# Log entry: maximum zone-centre phonon frequency without LO shift and transverse speed of sound of crystals of space group R-3m that contain nitrogen

The table holds 10 crystals of space group R-3m that contain nitrogen with their maximum zone-centre phonon frequency without LO shift and transverse speed of sound, all calculated with MACE-MPA-0 using MACE 0.3.16.

```
crystal  max. phonon at Γ, no LO shift (cm⁻¹)  transverse speed of sound (km/s)
In2CN                                  440.52                               2.5
Hf3W2N5                                479.72                               2.6
AlIn4N5                                583.96                               3.6
Zr2V3N5                                491.25                               4.0
Sc4InN5                                606.09                               5.0
Sc4GaN5                                630.66                               5.3
Sc6InN7                                622.77                               5.3
Sc3AlN4                                683.84                               5.9
Sc4AlN5                                669.76                               6.0
ZrSi5N8                                913.07                               6.5
```

The transverse speed of sound and the maximum zone-centre phonon frequency without LO shift tend to rise together in this table, although a few rows break the pattern. Compare Zr2V3N5 and AlIn4N5. The transverse speed of sound of Zr2V3N5 is higher (4.0 km/s against 3.6 km/s), and still its maximum zone-centre phonon frequency without LO shift is lower (491.25 cm⁻¹ against 583.96 cm⁻¹). Replacing one element by the next in its group, Sc4AlN5 669.76 cm⁻¹, Sc4GaN5 630.66 cm⁻¹, Sc4InN5 606.09 cm⁻¹, lowers the maximum zone-centre phonon frequency without LO shift each time. The maximum zone-centre phonon frequency without LO shift runs from 440.52 cm⁻¹ for In2CN up to 913.07 cm⁻¹ for ZrSi5N8.